We calculated the minimum direct gap, electron affinity, ionisation energy and surface energy of 10 films that contain magnesium with HSE06 in VASP 6.6.1. The results are collected in the table below.

```
crystal            crystal structure    film  minimum direct gap (eV)  electron affinity (eV)  ionisation energy (eV)  surface energy (J/m²)
MgSnPbSe3(11-20)                P3m1   4.1 Å                     2.73                     2.9                    5.50                  0.124
Mg2CdHgTe4(11-20)               P3m1  11.4 Å                     2.13                     3.7                    5.80                  0.232
Mg2CdSeS2(100)                Cmc2_1  18.5 Å                     3.51                     3.3                    6.79                  0.544
BaMg2As2(11-20)                P-3m1   8.9 Å                     1.91                     2.5                    4.41                  0.704
Mg6Se5S(010)                    C2/m  17.2 Å                     2.05                     3.5                    5.51                  0.742
Mg3BN3(110)                   P4/mmm   4.4 Å                     2.39                     2.8                    4.79                  0.774
Mg2AlAgS4(100)                 I-42m  14.2 Å                     2.66                     4.4                    6.94                  0.858
MgZn2P2(11-20)                 P-3m1   5.9 Å                     1.31                     4.0                    5.31                  0.882
Mg2C(111)               antifluorite  12.5 Å                     1.38                     1.9                    3.25                  0.963
Mg3N2(11-20)                    R-3c   5.4 Å                     1.01                     2.2                    3.21                  1.620
```

In general, the minimum direct gap is smaller where the surface energy is higher, although there are exceptions. Mg2AlAgS4(100) and BaMg2As2(11-20) do not follow this tendency. Mg2AlAgS4(100) has the higher surface energy (0.858 J/m² against 0.704 J/m²), but its minimum direct gap is larger (2.66 eV against 1.91 eV).